Calculated values of electron affinity, minimum direct gap and ionisation energy are given for 8 films with (0001) faces. The calculations used PBE+D3(BJ) in CP2K 2026.2. Structures come from an earlier relaxation with PBE.

| crystal | crystal structure | film | electron affinity (eV) | minimum direct gap (eV) | ionisation energy (eV) |
|---|---|---|---|---|---|
| In2O3(0001) | R-3c | 4.9 Å | 4.5 | 1.16 | 5.68 |
| Si3N4(0001) | P6_3/m | 4.4 Å | 4.7 | 1.45 | 6.04 |
| GaInO3(0001) | R-3 | 14.3 Å | 4.7 | 1.56 | 6.19 |
| ZnSnO3(0001) | R-3 | 14.3 Å | 5.4 | 1.68 | 7.04 |
| Lu2O3(0001) | P-3m1 | 11.5 Å | 2.8 | 3.79 | 6.48 |
| SiO2(0001) | P3_221 | 5.5 Å | 4.5 | 3.97 | 8.39 |
| La2O3(0001) | P-3m1 | 12.4 Å | 1.5 | 4.14 | 5.57 |
| MgSiO3(0001) | R-3 | 18.3 Å | 0.8 | 4.63 | 5.30 |

On the whole, the minimum direct gap falls as the electron affinity rises. Compare ZnSnO3(0001) with In2O3(0001): the electron affinity is 5.4 eV against 4.5 eV, so larger for ZnSnO3(0001), while the minimum direct gap of ZnSnO3(0001) is larger, 1.68 eV against 1.16 eV. Of all the entries, MgSiO3(0001) has the largest minimum direct gap, at 4.63 eV. The smallest minimum direct gap, 1.16 eV, is found for In2O3(0001).